Table of maximum atomic spin moment and band gap for crystals that contain fluorine

Consider 8 crystals that contain fluorine. For each of them, maximum atomic spin moment and band gap were calculated with r2SCAN, using GPAW, and the results are collected in the table.

| crystal | max. spin moment of an atom (μB) | band gap (eV) |
|---|---|---|
| MnClF (half-Heusler) | 4.5 | 3.465 |
| CsNiF3 (cubic perovskite) | 1.8 | 3.166 |
| Na2CuF4 (P2_1/c) | 0.8 | 1.577 |
| KIn2MoF6 (Fm-3m) | 2.5 | 0.932 |
| CsIn2MoF6 (Fm-3m) | 2.5 | 0.294 |
| TiClF3 (cubic perovskite) | 0.5 | 0.000 |
| K2IrF6 (P-3m1) | 0.7 | 0.000 |
| NiAuF6 (P3) | 1.7 | 0.000 |

Of all entries, MnClF shows the largest maximum atomic spin moment (4.5 μB), while TiClF3 shows the smallest (0.5 μB). As a rule, though not without exceptions, a larger maximum atomic spin moment goes together with a larger band gap in this table. Compare CsIn2MoF6 with Na2CuF4. With 2.5 μB against 0.8 μB, CsIn2MoF6 has the larger maximum atomic spin moment, and still its band gap is smaller: 0.294 eV against 1.577 eV.